For 14 point defects in crystals that contain gallium, the maximum shift of a host atom, maximum gap near the Fermi level and defect formation energy listed in the table are results of calculations carried out with the unnamed plane-wave code at the r2SCAN level.

| crystal | crystal structure | defect | max. shift of a host atom (Å) | max. gap near the Fermi level (eV) | defect formation energy (eV) |
|---|---|---|---|---|---|
| Al2GaInN4 | P-42m | In vacancy, cell of 31 atoms | 0.05 | 1.02 | 5.77 |
| Li3Al2GaO6 | C2/m | Ga-on-Al antisite, cell of 48 atoms | 0.06 | 6.02 | 3.21 |
| ScGaCu2O4 | P-3m1 | Sc-on-Cu antisite, cell of 32 atoms | 0.12 | 1.20 | -1.20 |
| ScGaO3 | Cm | Ga-on-Sc antisite (6-fold site), cell of 30 atoms | 0.12 | 3.42 | 4.57 |
| Sc3GaO6 | R-3 | Ga vacancy, cell of 39 atoms | 0.14 | 4.20 | 10.50 |
| GaInO3 | R32 | Ga-on-In antisite, cell of 40 atoms | 0.18 | 2.29 | -0.54 |
| AlGaO3 | R32 | Al vacancy, cell of 39 atoms | 0.25 | 4.23 | 12.91 |
| MgGa2O4 | Imma | O vacancy (next to 3 Ga and 1 Mg), cell of 27 atoms | 0.25 | 1.87 | 5.41 |
| ZnAl3GaCdO8 | R3m | Al vacancy, cell of 27 atoms | 0.26 | 2.64 | 12.13 |
| Al2Ga4P5N | C2 | Ga vacancy (next to 4 P), cell of 35 atoms | 0.32 | 0.83 | 4.55 |
| Al3GaO6 | R3 | O vacancy (site 1 of 2), cell of 39 atoms | 0.51 | 4.38 | 6.02 |
| Ga2AsP | Cm | As vacancy (site 1 of 2), cell of 31 atoms | 0.57 | 0.93 | 3.87 |
| Lu3GaO6 | R-3 | O vacancy (site 1 of 2), cell of 39 atoms | 0.60 | 3.21 | 6.24 |
| Ga2SeS2 | I4_1md | S vacancy, cell of 39 atoms | 1.05 | 2.29 | 2.58 |

The maximum shift of a host atom spans the range from 0.05 Å for the In vacancy in Al2GaInN4 to 1.05 Å for the S vacancy in Ga2SeS2. No consistent connection between the maximum gap near the Fermi level and the maximum shift of a host atom emerges from these data. The 10 crystals that contain oxygen have a mean maximum shift of a host atom of 0.25 Å, compared with 0.50 Å for the remainder. All defects considered here are neutral, with energies given for atoms exchanged with the pure elements.